**Table of minimum direct gap, ionisation energy and electron affinity for films that contain arsenic**

The table lists the minimum direct gap, ionisation energy and electron affinity of 11 films that contain arsenic. All values were calculated with PBE in GPAW with local orbitals. The atomic positions and cells had already been relaxed with PBEsol.

| crystal | crystal structure | film | minimum direct gap (eV) | ionisation energy (eV) | electron affinity (eV) |
|---|---|---|---|---|---|
| Ga2SbAs(11-20) | R3m | 8.3 Å | 1.0 | 4.590 | 3.743 |
| Al3SbAs2(100) | Imm2 | 4.1 Å | 1.9 | 5.272 | 3.491 |
| Al2GaAsP2(010) | Imm2 | 11.7 Å | 1.7 | 5.226 | 4.173 |
| Al3Ga2As2P3(010) | Cm | 3.9 Å | 2.2 | 5.555 | 3.559 |
| Ga3As2P(100) | Imm2 | 5.9 Å | 0.8 | 5.049 | 4.769 |
| CdSnAs2(110) | I-42d | 8.6 Å | 0.8 | 4.841 | 4.190 |
| Ga2AsP(11-20) | R3m | 3.9 Å | 2.1 | 5.277 | 3.512 |
| In3SbAs2(11-20) | P3m1 | 4.4 Å | 1.7 | 4.837 | 3.402 |
| CdGeAsP(11-20) | R3m | 8.2 Å | 0.6 | 4.990 | 4.520 |
| GaInAsN(11-20) | P3m1 | 5.6 Å | 0.8 | 5.055 | 4.547 |
| Cd2AsI(11-20) | R3m | 6.7 Å | 1.5 | 5.192 | 3.719 |

As a rule, the electron affinity is smaller in the crystals whose minimum direct gap is larger. The rule is not strict. Not every pair follows the trend. Take Al3Ga2As2P3(010) and In3SbAs2(11-20), with a minimum direct gap of 2.2 eV and 1.7 eV. The electron affinity values are 3.559 eV and 3.402 eV. So the electron affinity of Al3Ga2As2P3(010) is larger, against the trend.